Calculated values of effective hole mass, band gap and effective electron mass across crystals of space group Cm

The table below collects the effective hole mass, band gap and effective electron mass for 13 crystals of space group Cm. Every value comes from an rSCAN calculation carried out in VASP. The geometries come from an earlier relaxation with PBE and were kept as they were for the present calculations.

| crystal | hole mass (mₑ) | band gap (eV) | electron mass (mₑ) |
|---|---|---|---|
| Al2GaInO6 | 3.464 | 3.17 | 0.3 |
| AlGa3O6 | 3.382 | 3.04 | 0.3 |
| Hf2Pt2SeS7 | 1.087 | 0.76 | 0.4 |
| Pt2Sn2SeS7 | 0.754 | 0.92 | 0.5 |
| CdPbSeS | 0.724 | 1.52 | 0.6 |
| ZnCdSeS | 0.374 | 1.45 | 0.1 |
| GaIn2BN4 | 0.259 | 0.62 | 0.1 |
| Al6Sb3AsP2 | 0.235 | 0.74 | 0.2 |
| Al3GaB2As6 | 0.235 | 0.58 | 0.2 |
| Cd4HgTe3S2 | 0.158 | 0.46 | 0.1 |
| AlGa4As4P | 0.151 | 1.16 | 0.1 |
| GaAlSb2 | 0.117 | 0.81 | 0.1 |
| Si3Ge5Sn2 | 0.064 | 0.30 | 0.1 |

A larger band gap mostly goes together with a larger effective hole mass in this set, with some exceptions. One departure from this trend is AlGa4As4P: its band gap of 1.16 eV is larger than that of GaIn2BN4 (0.62 eV), yet its effective hole mass, 0.151 mₑ, is smaller than the 0.259 mₑ of GaIn2BN4. A further exception is GaAlSb2, which has a larger band gap than Al3GaB2As6 (0.81 eV against 0.58 eV), yet its effective hole mass, at 0.117 mₑ, is smaller than that of Al3GaB2As6, which is 0.235 mₑ. The band gap is largest for Al2GaInO6, with 3.17 eV, and smallest for Si3Ge5Sn2, with 0.30 eV.